Computed density, mean nearest-neighbour distance and band gap of crystals of three elements

For 13 crystals of three elements, we calculated the density, mean nearest-neighbour distance and band gap with r2SCAN+rVV10 in the unnamed code, and the results are collected below.

<table>
<tr><th>crystal</th><th>structure</th><th>density (g/cm³)</th><th>mean nearest-neighbour distance (Å)</th><th>band gap (eV)</th></tr>
<tr><td>InCuAu2</td><td>I4/mmm</td><td>14.227</td><td>2.83</td><td>0.00</td></tr>
<tr><td>Ta3WMo2</td><td>P4/mmm</td><td>15.358</td><td>2.78</td><td>0.00</td></tr>
<tr><td>Y2Cl3F3</td><td>P-6m2</td><td>4.196</td><td>2.54</td><td>4.72</td></tr>
<tr><td>SiGeP2</td><td>P3m1</td><td>2.902</td><td>2.29</td><td>1.27</td></tr>
<tr><td>SrMoO4</td><td>I4_1/a</td><td>4.768</td><td>1.91</td><td>4.14</td></tr>
<tr><td>W2Te3Se</td><td>P3m1</td><td>9.440</td><td>2.66</td><td>0.83</td></tr>
<tr><td>LiAg3O2</td><td>Ibam</td><td>7.319</td><td>2.06</td><td>1.02</td></tr>
<tr><td>InAu2Pd</td><td>I-4m2</td><td>14.858</td><td>2.89</td><td>0.00</td></tr>
<tr><td>TiCoMo</td><td>Ima2</td><td>8.092</td><td>2.48</td><td>0.00</td></tr>
<tr><td>Li2TmIn</td><td>Heusler</td><td>6.120</td><td>2.97</td><td>0.00</td></tr>
<tr><td>CdSnO2</td><td>P4/nmm</td><td>6.938</td><td>2.21</td><td>1.04</td></tr>
<tr><td>Cu2PbO2</td><td>I4_1/amd</td><td>8.263</td><td>1.96</td><td>0.91</td></tr>
<tr><td>CaPbO3</td><td>R-3</td><td>6.859</td><td>2.18</td><td>1.99</td></tr>
</table>

Of the crystals in the table, 3 contain indium. Their mean band gap is 0.00 eV, while that of the others is 1.59 eV. There is a general tendency here: where the band gap is larger, the density is usually lower. Comparing Cu2PbO2 and Li2TmIn shows an exception. The band gap is larger for Cu2PbO2 (0.91 eV) than for Li2TmIn (0.00 eV). The density, however, is higher for Cu2PbO2 (8.263 g/cm³) than for Li2TmIn (6.120 g/cm³). Another counter-example: although SrMoO4 has a larger band gap than SiGeP2 (4.14 eV and 1.27 eV respectively), its density is higher, at 4.768 g/cm³ compared with 2.902 g/cm³.